Gap between filled and empty levels, distance to the site's neighbours, substitution energy and change in volume per atom for point defects in crystals that contain oxygen

For 10 point defects in crystals that contain oxygen, I calculated the gap between filled and empty levels, distance to the site's neighbours, substitution energy and change in volume per atom with r2SCAN, using the unnamed code. The values are collected below.

| crystal | crystal structure | defect | gap between filled and empty levels (eV) | mean distance to neighbours (Å) | substitution energy (eV) | change in volume (%) |
|---|---|---|---|---|---|---|
| Sr3SnO | Pm-3m | Bi-doped, cell of 35 atoms | 0.0 | 3.679 | −0.1 | 0.007 |
| Ti3PbO7 | P2_1/m | In-doped, cell of 44 atoms | 0.0 | 2.159 | 0.7 | −0.984 |
| BiFeO3 | R3c | Co-doped, cell of 30 atoms | 0.0 | 2.030 | 1.6 | −0.659 |
| Sc2GaInO6 | R3 | Sn-doped, cell of 40 atoms | 0.0 | 2.100 | 2.6 | 2.332 |
| PbO2 | Pa-3 | Se-doped, cell of 24 atoms | 0.0 | 2.609 | 3.2 | 5.375 |
| Sc2O3 | R-3c | As-doped, cell of 40 atoms | 1.0 | 2.484 | 9.1 | 3.933 |
| LiNbO3 | R-3 | Se-doped, cell of 40 atoms | 2.9 | 2.546 | 4.4 | 6.545 |
| Zr3HfO8 | I-42m | Ta-doped, cell of 48 atoms | 0.2 | 1.999 | 3.4 | −0.258 |
| Li7TaO6 | R3 | Se-doped, cell of 56 atoms | 3.9 | 2.383 | 4.3 | 4.410 |
| Sr2TiO4 | I4/mmm | P-doped, cell of 35 atoms | 1.1 | 2.391 | 8.6 | 6.107 |

The gap between filled and empty levels and the substitution energy broadly rise together. Crystals with a larger gap between filled and empty levels mostly also have a higher substitution energy. One departure from the trend: Se-doped Li7TaO6 has a larger gap between filled and empty levels than As-doped Sc2O3 (3.9 eV versus 1.0 eV), while its substitution energy is lower (4.3 eV versus 9.1 eV).

All defects considered are neutral. Their energies are given for atoms exchanged with the pure elements.